Crystals that contain zinc: minimum direct gap, effective hole mass and maximum zone-centre phonon frequency without LO shift

Calculations with PBE, run in CP2K, supply the minimum direct gap, effective hole mass and maximum zone-centre phonon frequency without LO shift of the 16 crystals that contain zinc in the table.

```
crystal     structure  minimum direct gap (eV)  hole mass (mₑ)  max. phonon at Γ, no LO shift (cm⁻¹)
TiZn2GeO6          R3                      2.8           2.824                                 712.0
YZnGaO4           R3m                      2.3           1.677                                 638.4
ZnGeN2           R-3m                      0.9           0.639                                 594.2
CaZnO2          P-6m2                      1.1           1.160                                 497.3
ZnHgSiSe4         I-4                      1.4           0.837                                 403.1
HfZnP2            R3m                      1.6           0.582                                 363.3
ZnSn2SeS2        P3m1                      1.6           0.782                                 331.4
ZnS          wurtzite                      2.0           0.426                                 322.6
TiZnCu2Se4      I-42m                      0.5           1.305                                 305.3
CdZnS2          P-4m2                      1.3           0.320                                 291.8
ZnPb2S3          P3m1                      1.5           0.664                                 287.7
CaZnPI            R3m                      1.7           0.284                                 277.8
ZnCdSeS          Pmm2                      0.8           0.233                                 250.9
CaZnAsI           R3m                      1.1           0.197                                 223.3
ZnPbTeSe          R3m                      1.3           0.536                                 190.4
ZnCdSe2         P-4m2                      0.7           0.163                                 174.8
```

Of all entries, TiZn2GeO6 shows the highest maximum zone-centre phonon frequency without LO shift (712.0 cm⁻¹), while ZnCdSe2 shows the lowest (174.8 cm⁻¹). Crystals with a larger effective hole mass tend to have a higher maximum zone-centre phonon frequency without LO shift as well. One exception involves TiZnCu2Se4 and ZnGeN2. Although TiZnCu2Se4 has the larger effective hole mass, with 1.305 mₑ against 0.639 mₑ, its maximum zone-centre phonon frequency without LO shift of 305.3 cm⁻¹ is lower than that of ZnGeN2, 594.2 cm⁻¹. Averaged over the 3 crystals that contain oxygen, the maximum zone-centre phonon frequency without LO shift comes to 615.9 cm⁻¹, compared with 309.0 cm⁻¹ for the rest.